## Fermi velocities for a set of crystals of four elements

This file holds Fermi velocities for 18 crystals of four elements. The values come from revPBE calculations run in FLEUR. The crystal structures were relaxed with PBE before these calculations. Unlike the other values, the mean atomic mass does not come from the calculations. It is fixed by the formula.

```
crystal   structure  mean Fermi velocity (×10⁵ m/s)  mean atomic mass (u)
YbTlSeS         R3m                           1.053                 122.1
EuTlSeS         R3m                           1.723                 116.8
TiCrCN       P4/mmm                           3.030                  31.5
CrMoCN          R3m                           3.449                  43.5
TaCoIrRu       Pmmm                           3.850                 133.3
TaCoRhIr       Pmmm                           4.010                 133.8
TaCoCuIr       Pmmm                           4.306                 123.9
TaSnPbC        P3m1                           4.415                 129.7
ZrMoCN          R3m                           4.848                  53.3
HfMoCN          R3m                           5.077                  75.1
GaNiCuPt      F-43m                           5.311                  96.8
GaNiCuPd      F-43m                           5.525                  74.6
LaMgAlAu      F-43m                           6.694                  96.8
HfTiCN       P4/mmm                           6.702                  63.1
GaNiCuAu      F-43m                           7.630                  97.2
TiTaCN       P4/mmm                           7.760                  63.7
GaNiCuAg      F-43m                           7.762                  75.0
SiSnPbC        P3m1                           7.812                  91.5
```

The highest Fermi velocity belongs to SiSnPbC (7.812 ×10⁵ m/s). The lowest Fermi velocity belongs to YbTlSeS (1.053 ×10⁵ m/s). The Fermi velocity does not follow the mean atomic mass in any clear way in these data. Compare YbTlSeS (mean atomic mass 122.1 u, Fermi velocity 1.053 ×10⁵ m/s) with TaCoCuIr (mean atomic mass 123.9 u, Fermi velocity 4.306 ×10⁵ m/s). The mean atomic mass is close, the Fermi velocity is clearly different.